**Minimum direct gaps of crystals that contain oxygen**

We calculated the minimum direct gaps of 9 crystals that contain oxygen with r2SCAN, using the unnamed code. The results are shown in the table below. The column with the mean atomic mass is different from the others, because it depends only on the formula and not on any calculation.

\begin{tabular}{lrrr}
\hline
crystal & structure & mean atomic mass (u) & minimum direct gap (eV) \\
\hline
Hf3GeO8 & P4/mmm & 61 & 0.61 \\
BaTi2PbO6 & Imm2 & 54 & 2.83 \\
W2MoO9 & Cmmm & 51 & 1.33 \\
NbSbO4 & P2\_1/c & 46 & 2.57 \\
NbSbO4 & Cmmm & 46 & 0.63 \\
CsKNb2O6 & R3m & 45 & 3.26 \\
SrTiO3 & P2\_1/m & 37 & 4.62 \\
BaSrCa2Ti4O12 & I4/mmm & 34 & 2.29 \\
MgAlPO5 & P2\_1/c & 20 & 5.96 \\
\hline
\end{tabular}

In this table, a higher mean atomic mass mostly comes with a smaller minimum direct gap. We should read this as a tendency, since not every pair of crystals follows it. BaTi2PbO6 does not follow this pattern. Its mean atomic mass of 54 u is higher than the 46 u of NbSbO4 (Cmmm), yet its minimum direct gap, 2.83 eV, is larger than that of NbSbO4 (Cmmm) (0.63 eV). Of all the crystals in the table, MgAlPO5 has the largest minimum direct gap, at 5.96 eV, and Hf3GeO8 has the smallest minimum direct gap, at 0.61 eV.